For 16 point defects in crystals that contain caesium, the change in volume per atom, gap between filled and empty levels and distance to the site's neighbours given below were calculated with r2SCAN, using the unnamed plane-wave code.

```json
[
  {"crystal": "CsCrS2", "crystal structure": "R-3m", "defect": "Br-doped, cell of 28 atoms", "change in volume (%)": 2.56, "gap between filled and empty levels (eV)": 0.07, "mean distance to neighbours (Å)": 2.7619},
  {"crystal": "CsAuO", "crystal structure": "I4/mmm", "defect": "25% F", "change in volume (%)": 3.52, "gap between filled and empty levels (eV)": 0.62, "mean distance to neighbours (Å)": 2.7546},
  {"crystal": "Cs2SiF6", "crystal structure": "Fm-3m", "defect": "Sb-doped, cell of 36 atoms", "change in volume (%)": 2.95, "gap between filled and empty levels (eV)": 0.75, "mean distance to neighbours (Å)": 2.0374},
  {"crystal": "CsAg3S2", "crystal structure": "C2/m", "defect": "As-doped, cell of 36 atoms", "change in volume (%)": 0.45, "gap between filled and empty levels (eV)": 0.00, "mean distance to neighbours (Å)": 2.6212},
  {"crystal": "Cs2SeBr6", "crystal structure": "Fm-3m", "defect": "Sr-doped, cell of 36 atoms", "change in volume (%)": -3.01, "gap between filled and empty levels (eV)": 0.00, "mean distance to neighbours (Å)": 3.6777},
  {"crystal": "CsAgC2", "crystal structure": "P4_2/mmc", "defect": "As-doped, cell of 32 atoms", "change in volume (%)": 0.09, "gap between filled and empty levels (eV)": 0.34, "mean distance to neighbours (Å)": 1.7341},
  {"crystal": "CsIO3", "crystal structure": "R3m", "defect": "N-doped, cell of 45 atoms", "change in volume (%)": 0.45, "gap between filled and empty levels (eV)": 1.35, "mean distance to neighbours (Å)": 1.9108},
  {"crystal": "Cs2CuAuO2", "crystal structure": "C2/m", "defect": "Pb-doped, cell of 36 atoms", "change in volume (%)": 2.03, "gap between filled and empty levels (eV)": 0.00, "mean distance to neighbours (Å)": 2.2386},
  {"crystal": "CsCaH3", "crystal structure": "R-3m", "defect": "Lu-doped, −1% biaxial strain in the (111) plane, cell of 35 atoms", "change in volume (%)": -0.78, "gap between filled and empty levels (eV)": 0.00, "mean distance to neighbours (Å)": 2.1246},
  {"crystal": "Cs4AgAu3O4", "crystal structure": "Fmm2", "defect": "Co-doped, cell of 36 atoms", "change in volume (%)": -0.61, "gap between filled and empty levels (eV)": 0.54, "mean distance to neighbours (Å)": 1.7751},
  {"crystal": "Cs2YAgF6", "crystal structure": "Fm-3m", "defect": "Au-doped, cell of 40 atoms", "change in volume (%)": 0.74, "gap between filled and empty levels (eV)": 2.43, "mean distance to neighbours (Å)": 2.4680},
  {"crystal": "Cs4Au6S5", "crystal structure": "P31m", "defect": "25% Ba", "change in volume (%)": -4.84, "gap between filled and empty levels (eV)": 0.00, "mean distance to neighbours (Å)": 3.9742},
  {"crystal": "Cs2MnTe2", "crystal structure": "C2/c", "defect": "Rb-doped, cell of 30 atoms", "change in volume (%)": -0.78, "gap between filled and empty levels (eV)": 2.57, "mean distance to neighbours (Å)": 3.9952},
  {"crystal": "CsCSN", "crystal structure": "Pnma", "defect": "12.5% Sb", "change in volume (%)": 3.08, "gap between filled and empty levels (eV)": 0.62, "mean distance to neighbours (Å)": 2.0770},
  {"crystal": "Cs3K2AgSb2", "crystal structure": "R-3m", "defect": "Au-doped, cell of 32 atoms", "change in volume (%)": -0.31, "gap between filled and empty levels (eV)": 1.51, "mean distance to neighbours (Å)": 2.6806},
  {"crystal": "Cs2O", "crystal structure": "Pnnm", "defect": "Cl-doped, cell of 24 atoms", "change in volume (%)": 13.46, "gap between filled and empty levels (eV)": 0.00, "mean distance to neighbours (Å)": 3.3228}
]
```

The distance to the site's neighbours of Cs4Au6S5 with 25% Ba (3.9742 Å) is close to that of Rb-doped Cs2MnTe2 (3.9952 Å). Their gap between filled and empty levels, however, differs clearly, at 0.00 eV and 2.57 eV. The values show no systematic dependence of the gap between filled and empty levels on the distance to the site's neighbours.